## Table of electron affinity, band gap and ionisation energy for films that contain aluminium

The values in this table are calculated electron affinity, band gap and ionisation energy for 9 films that contain aluminium, obtained with r2SCAN as implemented in VASP 6.6.1.

| crystal | crystal structure | film | electron affinity (eV) | band gap (eV) | ionisation energy (eV) |
|---|---|---|---|---|---|
| AlGa4Sb5(100) | Imm2 | 4.3 Å | 3.8 | 1.28 | 5.09 |
| Al3GaBiAs3(11-20) | R3m | 6.2 Å | 4.8 | 0.28 | 5.10 |
| AlIn2As3(100) | I-4m2 | 6.3 Å | 4.6 | 0.62 | 5.22 |
| AlInSbP(11-20) | P3m1 | 8.5 Å | 3.8 | 1.62 | 5.37 |
| Al3Ga2As5(11-20) | R3m | 8.0 Å | 4.1 | 1.42 | 5.48 |
| GaAlN2(100) | P-4m2 | 4.7 Å | 3.8 | 1.73 | 5.49 |
| Al2GaIn2P5(11-20) | R3m | 4.0 Å | 3.6 | 2.37 | 5.96 |
| LaAlO3(11-20) | R-3c | 10.7 Å | 2.2 | 4.26 | 6.45 |
| Al4GeO8(001) | C2/m | 22.8 Å | 4.0 | 2.82 | 6.87 |

Crystals with a larger band gap mostly have a higher ionisation energy as well. AlGa4Sb5(100) departs from this pattern relative to Al3GaBiAs3(11-20). Its band gap is larger, 1.28 eV against 0.28 eV, while its ionisation energy is lower, 5.09 eV against 5.10 eV.